## Crystals that contain scandium: volume per atom and density

The table lists volume per atom and density for 11 crystals that contain scandium, calculated with PBE in VASP. The mean atomic mass column comes from the formula alone.

\begin{tabular}{lrrr}
\hline
crystal & volume per atom (Å³) & density (g/cm³) & mean atomic mass (u) \\
\hline
Cs3Sc (Im-3m) & 76.43 & 2.41 & 110.92 \\
CsSc (P6/mmm) & 59.09 & 2.50 & 88.93 \\
CsSc2 (P6/mmm) & 35.17 & 3.51 & 74.27 \\
Sc3Te2 (P6/mmm) & 35.02 & 3.70 & 78.01 \\
NaSc (WC type) & 28.14 & 2.00 & 33.97 \\
Sc2BSb3 (Cmc2\_1) & 26.80 & 4.81 & 77.67 \\
Sc2Cd (cubic Laves) & 24.14 & 4.64 & 67.44 \\
Sc4Mo (P6/mmm) & 23.83 & 3.84 & 55.15 \\
Sc3Be (Cu3Au type) & 20.05 & 2.98 & 35.97 \\
Sc2Mo (P6/mmm) & 19.57 & 5.26 & 61.95 \\
ScB2Sb3 (Cmmm) & 19.55 & 6.11 & 71.98 \\
\hline
\end{tabular}

On the whole, the volume per atom is smaller where the density is higher. The trend does not hold for Sc2BSb3 and Sc3Be. Sc2BSb3 has the higher density, 4.81 g/cm³ against 2.98 g/cm³, but its volume per atom is larger, 26.80 Å³ against 20.05 Å³. Sc2BSb3 has the larger volume per atom yet is denser than Sc3Be, because its atoms are heavier on average: 77.67 u against 35.97 u. Another exception: CsSc exceeds NaSc in density (2.50 g/cm³ against 2.00 g/cm³), while its volume per atom of 59.09 Å³ is larger than the 28.14 Å³ of NaSc. CsSc is denser than NaSc even with more room per atom. The reason is the heavier atoms of CsSc, with a mean mass of 88.93 u compared with 33.97 u. Mean density: 2.81 g/cm³ for the 3 crystals that contain caesium, 4.17 g/cm³ for the rest.